None of the values below were measured. The formation energy and elastic constant C13 of these 10 crystals of space group P-3m1 were calculated with PET-OMAD-S in UPET. The column for mean atomic mass is the exception here: it is read off the formula, not computed.

\begin{tabular}{lrrr}
\hline
crystal & formation energy (eV/atom) & C13 (GPa) & mean atomic mass (u) \\
\hline
YSc5N6 & -2.04 & 88.8 & 33.1 \\
Cs2AlCuCl6 & -1.58 & 5.1 & 56.9 \\
Ba2ZrTiSe6 & -1.57 & 15.1 & 88.8 \\
Y2GaN3 & -1.24 & 94.7 & 48.3 \\
Sr2CaBi2 & -0.88 & 20.1 & 126.7 \\
KLiCu2Te2 & -0.54 & 14.2 & 71.4 \\
Li13Ge5 & -0.38 & 1.1 & 25.2 \\
ZnPb2Te3 & -0.28 & 34.4 & 143.8 \\
Lu2Mg9Sc & 0.01 & 15.8 & 51.1 \\
NbGaC2 & 0.31 & 111.8 & 46.7 \\
\hline
\end{tabular}

Whatever connection there may be between elastic constant C13 and formation energy, it does not show up in these numbers. Looking at elastic constant C13 alone, NbGaC2 leads with 111.8 GPa, and Li13Ge5 trails with 1.1 GPa.

A word of caution: calculations like these do not show that each crystal can be made, and some have never existed outside of paper.